## Maximum shift of a host atom and defect formation energy of aluminium interstitials

The following table contains maximum shift of a host atom and defect formation energy for 18 aluminium interstitials. The values were calculated with VASP at the r2SCAN level.

```
crystal	crystal structure	defect	max. shift of a host atom (Å)	defect formation energy (eV)
Al5AsP4	I-4	Al interstitial, cell of 41 atoms	0.17	4.46
Hf2Al3	Fdd2	Al interstitial, cell of 31 atoms	0.95	4.18
YAl3	P6_3/mmc	Al interstitial, cell of 25 atoms	0.87	3.96
ScAlN2	R3m	Al interstitial, cell of 29 atoms	0.26	3.18
Al3SbAs2	P3m1	Al interstitial, cell of 25 atoms	0.15	3.10
Al4GaSb2As3	Imm2	Al interstitial, cell of 31 atoms	0.26	3.02
AlGaIn2P4	P3m1	Al interstitial, cell of 33 atoms	0.08	2.91
AlIn5As6	P3m1	Al interstitial, cell of 37 atoms	0.68	2.88
AlGaSbAs	R3m	Al interstitial, cell of 29 atoms	2.44	2.59
AlGa5Sb6	P3m1	Al interstitial, cell of 37 atoms	0.23	2.53
AlIn2Sb3	P3m1	Al interstitial, cell of 25 atoms	0.25	2.23
Al2Au	antifluorite	Al interstitial, cell of 25 atoms	0.11	2.12
BaAl9Fe2	P6/mmm	Al interstitial, cell of 25 atoms	1.10	1.40
SrAl2Si2	P-3m1	Al interstitial, cell of 31 atoms	0.14	1.37
AlGaS3	Cm	Al interstitial, cell of 31 atoms	2.10	1.15
AlGa5As2N4	P3m1	Al interstitial, cell of 37 atoms	1.76	1.00
Al4CuRu	P4/mmm	Al interstitial, cell of 25 atoms	0.06	0.85
Al3InC3	P-6m2	Al interstitial, cell of 29 atoms	0.24	-1.01
```

Of all entries, the maximum shift of a host atom is largest for the Al interstitial in AlGaSbAs (2.44 Å) and smallest for the Al interstitial in Al4CuRu (0.06 Å). No clear relation between the maximum shift of a host atom and the defect formation energy is apparent in this table.